Using GLLB-SC in GPAW 26.7.0, we calculated the minimum direct gaps of 12 crystals of three elements, and the results are listed below. The geometries come from an earlier relaxation with PBE+D3(BJ). For mean atomic mass, the formula is all that is needed, so this column is not a calculated property.

| crystal | minimum direct gap (eV) | mean atomic mass (u) |
|---|---|---|
| W2Se3S (P-6m2) | 1.260 | 106.11 |
| AlAuSe2 (Pmn2_1) | 0.948 | 95.47 |
| W3TeS5 (Cm) | 2.092 | 93.27 |
| W2SeS3 (Pmc2_1) | 1.741 | 90.47 |
| CuTe2Cl (P2_1/c) | 1.433 | 88.55 |
| Ca4AsI5 (I4/mmm) | 3.891 | 86.97 |
| SnSeS (P1) | 1.710 | 76.58 |
| Ga8Se7S (P3m1) | 1.557 | 71.42 |
| MoSeS (P-3m1) | 1.832 | 68.99 |
| Zr2Br5Cl3 (P1) | 4.771 | 68.83 |
| ZrNCl (Pmmn) | 3.523 | 46.89 |
| Al2SeS (P-6m2) | 3.401 | 41.25 |

Of all entries, Zr2Br5Cl3 has the largest minimum direct gap at 4.771 eV, and AlAuSe2 has the smallest minimum direct gap at 0.948 eV. A higher mean atomic mass mostly comes with a smaller minimum direct gap in this table, though not in every case. Exceptions exist. For W3TeS5, the mean atomic mass is 93.27 u and the minimum direct gap 2.092 eV, for Ga8Se7S they are 71.42 u and 1.557 eV, so the mean atomic mass of W3TeS5 is higher while its minimum direct gap is larger. Likewise, the mean atomic mass of Ca4AsI5 (86.97 u) is higher than that of MoSeS (68.99 u), yet the minimum direct gap of Ca4AsI5 is larger, at 3.891 eV against 1.832 eV.